Here I collect 7 films that contain titanium together with their minimum direct gap, electron affinity and ionisation energy. All values come from my own LDA calculations in CP2K. For the structures I relied on a prior relaxation with PBEsol, a separate method from the one behind these numbers.

| crystal | crystal structure | film | minimum direct gap (eV) | electron affinity (eV) | ionisation energy (eV) |
|---|---|---|---|---|---|
| KTi2AlO6(110) | Amm2 | 6.4 Å | 0.50 | 3.6 | 4.08 |
| KLaTiO4(100) | P4/nmm | 9.5 Å | 2.47 | 2.3 | 4.76 |
| Ti2N2O(010) | Cmc2_1 | 6.0 Å | 2.18 | 2.9 | 5.04 |
| TiSiN2O(010) | Cc | 5.8 Å | 1.94 | 3.6 | 5.56 |
| Rb2TiCl6(111) | Fm-3m | 11.4 Å | 2.13 | 4.7 | 6.85 |
| ZrTiO4(010) | Pc | 5.0 Å | 3.18 | 4.9 | 8.05 |
| TiO2(010) | Pbca | 9.2 Å | 2.50 | 5.7 | 8.20 |

Where the ionisation energy is higher, the electron affinity is mostly larger as well. I would point to Ti2N2O(010) and KTi2AlO6(110) as a case that goes against this. Although Ti2N2O(010) has the higher ionisation energy (5.04 eV, compared with 4.08 eV), its electron affinity (2.9 eV) is smaller than that of KTi2AlO6(110) (3.6 eV). I find the largest electron affinity for TiO2(010), at 5.7 eV, and the smallest for KLaTiO4(100), at 2.3 eV.